### A table of effective electron mass, effective hole mass and volume per atom for crystals that contain oxygen

For 9 crystals that contain oxygen, the effective electron mass, effective hole mass and volume per atom given below were calculated with PBEsol in Quantum ESPRESSO 7.5. The mean atomic mass requires no calculation, since the formula alone fixes it.

| crystal | mean atomic mass (u) | electron mass (mₑ) | hole mass (mₑ) | volume per atom (Å³) |
|---|---|---|---|---|
| Ba4As2O (I4/mmm) | 102.17 | 0.2 | 0.27 | 32.0 |
| HfTiGe2O6 (I4mm) | 46.76 | 0.4 | 0.63 | 12.9 |
| PbSbAsO6 (P312) | 55.54 | 0.4 | 0.64 | 13.8 |
| Ca2GeO4 (I4/mmm) | 30.97 | 0.4 | 1.22 | 11.6 |
| ZnBe6CdO8 (Imm2) | 22.49 | 0.4 | 1.31 | 8.9 |
| ZrTiO4 (I4_1/a) | 33.85 | 1.9 | 1.66 | 10.6 |
| YAlIn2O6 (R3) | 44.15 | 0.3 | 2.18 | 12.0 |
| LaTaO4 (P-4m2) | 63.98 | 0.8 | 3.53 | 12.2 |
| AlGaO3 (C2/m) | 28.94 | 0.3 | 4.17 | 10.1 |

The smallest volume per atom, 8.9 Å³, belongs to ZnBe6CdO8, and the largest, 32.0 Å³, to Ba4As2O. Ordered by mean atomic mass, the crystals fall roughly into the same order of volume per atom. ZrTiO4 is an exception: its mean atomic mass is higher than that of Ca2GeO4 (33.85 u against 30.97 u), yet its volume per atom is smaller (10.6 Å³ against 11.6 Å³).

These calculations say nothing about whether each crystal can be made. Some of them exist only on paper.